Crystals that contain hafnium and their calculated minimum optical phonon frequency and maximum zone-centre phonon frequency without LO shift

The table below gives the minimum optical phonon frequency and maximum zone-centre phonon frequency without LO shift of 9 crystals that contain hafnium, as calculated with PET-OMAD-S in UPET 0.3.1.

```
crystal           min. optical phonon at Γ (cm⁻¹)  max. phonon at Γ, no LO shift (cm⁻¹)
Hf3AlN2 (Immm)                              -53.2                                 517.6
HfWSi2 (P4/mmm)                              42.2                                 324.8
HfAlCN (P3m1)                                68.5                                 668.5
HfNb2 (P-3m1)                                75.7                                 178.8
ZrHfGa (Ima2)                                78.8                                 233.7
Hf3TiAlSi3 (Pm)                             101.5                                 432.6
Hf2TaC2N (P-3m1)                            109.3                                 664.7
ZrHf3Si4 (Pm)                               110.9                                 397.4
ZrHfSi2 (Pmn2_1)                            112.3                                 396.3
```

The highest minimum optical phonon frequency in the table belongs to ZrHfSi2 (112.3 cm⁻¹). The lowest is that of Hf3AlN2 (-53.2 cm⁻¹). The values of the maximum zone-centre phonon frequency without LO shift and those of the minimum optical phonon frequency vary independently of one another, as far as this table shows. Taking separately the 3 crystals that contain aluminium, one obtains a mean minimum optical phonon frequency of 38.9 cm⁻¹. The remaining crystals give 88.2 cm⁻¹.

In the table of phonon frequencies, a negative entry denotes an imaginary frequency. Such a value indicates that the structure is not stable in the form given.